**Calculated longitudinal speed of sound, Poisson's ratio and density of crystals of space group Cmc2_1**

The longitudinal speed of sound, Poisson's ratio and density below were calculated for 11 crystals of space group Cmc2_1 with PBE, using the unnamed plane-wave code. Unlike the other columns, mean atomic mass is taken from the formula rather than calculated.

```
crystal    longitudinal speed of sound (km/s)  Poisson's ratio  mean atomic mass (u)  density (g/cm³)
Ag2CS3                                  2.933           0.3456                    54              4.4
Sr2YInTe5                               3.069           0.2736                   113              5.4
Si2Ge3Sn                                5.249           0.2119                    65              4.5
ScIn2N3                                 5.843           0.3303                    53              5.6
In3BN4                                  5.865           0.3050                    51              6.7
AlIn2N3                                 6.275           0.2936                    50              5.9
Ti2N2O                                  7.119           0.3671                    28              2.8
Al2InN3                                 7.840           0.2623                    35              4.8
Si2N2O                                  9.688           0.2110                    20              2.7
B3P2N                                  12.189           0.1361                    18              3.1
B3PN2                                  13.545           0.1386                    15              3.3
```

Of all entries, B3PN2 has the highest longitudinal speed of sound (13.545 km/s) and Ag2CS3 the lowest (2.933 km/s). As longitudinal speed of sound rises, mean atomic mass mostly falls. Sr2YInTe5 and Ag2CS3 break the pattern. The longitudinal speed of sound of Sr2YInTe5 is higher (3.069 km/s against 2.933 km/s), but its mean atomic mass is higher (113 u against 54 u). Mean longitudinal speed of sound: 8.546 km/s for the 8 crystals that contain nitrogen, 3.750 km/s for the rest.